**Results for crystals of four elements: formation energy, maximum zone-centre phonon frequency without LO shift and Debye temperature**

The table lists the formation energy, maximum zone-centre phonon frequency without LO shift and Debye temperature of 10 crystals of four elements. All values come from calculations with SevenNet-l3i5 in SevenNet 0.13.0.

```
crystal,structure,formation energy (eV/atom),"max. phonon at Γ, no LO shift (cm⁻¹)",elastic Debye temperature (K)
NaScPd6O8,Pm-3,-1.034,491.1,308.8
Y2Sc2InN5,R3m,-1.388,589.9,582.8
ScGa3Cu4O8,P-3m1,-1.575,723.2,442.4
MgCd3Se2S2,R3m,-0.802,293.3,210.8
BaSr2Ru3O9,Cmmm,-1.722,564.3,437.9
InAg2AuPd,R3m,-0.098,183.5,158.9
YTaSi2O8,I-4m2,-2.939,1036.1,595.9
BeCd2Se2S,I-4m2,-0.655,477.3,230.2
Mg2Cd2SeS3,Cm,-0.988,306.9,242.0
TiNbAl5Co,P4/mmm,-0.342,348.4,352.6
```

The Debye temperature ranges from 158.9 K for InAg2AuPd to 595.9 K for YTaSi2O8. The Debye temperature and the maximum zone-centre phonon frequency without LO shift mostly rise together: a higher Debye temperature usually comes with a higher maximum zone-centre phonon frequency without LO shift. Compared with ScGa3Cu4O8, Y2Sc2InN5 has a higher Debye temperature (582.8 K against 442.4 K) and still a maximum zone-centre phonon frequency without LO shift that is lower (589.9 cm⁻¹ against 723.2 cm⁻¹). Among the crystals that contain selenium, 3 in number, the Debye temperature averages 227.7 K. Among the rest it averages 411.3 K.